## Crystals that contain aluminium: Debye temperature, shear modulus and minimum optical phonon frequency

For 11 crystals that contain aluminium, the Debye temperature, shear modulus and minimum optical phonon frequency were calculated with PET-OMat-S using UPET, and the results are collected in the table below.

```
crystal             elastic Debye temperature (K)  shear modulus (GPa)  min. optical phonon at Γ (cm⁻¹)
NbAlC2 (P4/mmm)                               818                  167                              161
ScAl3Ga2N6 (P3m1)                             689                   92                               78
Sc3AlGa2N6 (Cm)                               518                   55                              114
Al5CoRh4 (P4/m)                               491                   93                              132
MgAl3 (Cmmm)                                  425                   27                               91
Al4Ni2AgRu (R-3m)                             411                   57                               82
LaYAl4Rh6 (P6/mmm)                            390                   71                               18
Al4CdAs4Se (R3m)                              329                   34                               36
Al3Pt5 (Cmmm)                                 315                   80                               37
Al4CdAs4Te (R3m)                              306                   31                               30
Al8Cu3Pt (C222)                               266                   21                               44
```

Crystals with a higher minimum optical phonon frequency tend, on the whole, to have a higher Debye temperature as well. An exception is Al8Cu3Pt compared with LaYAl4Rh6: although the minimum optical phonon frequency of Al8Cu3Pt is higher (44 cm⁻¹ against 18 cm⁻¹), its Debye temperature is lower (266 K against 390 K). In terms of minimum optical phonon frequency, NbAlC2 (161 cm⁻¹) and LaYAl4Rh6 (18 cm⁻¹) mark the two ends of the range.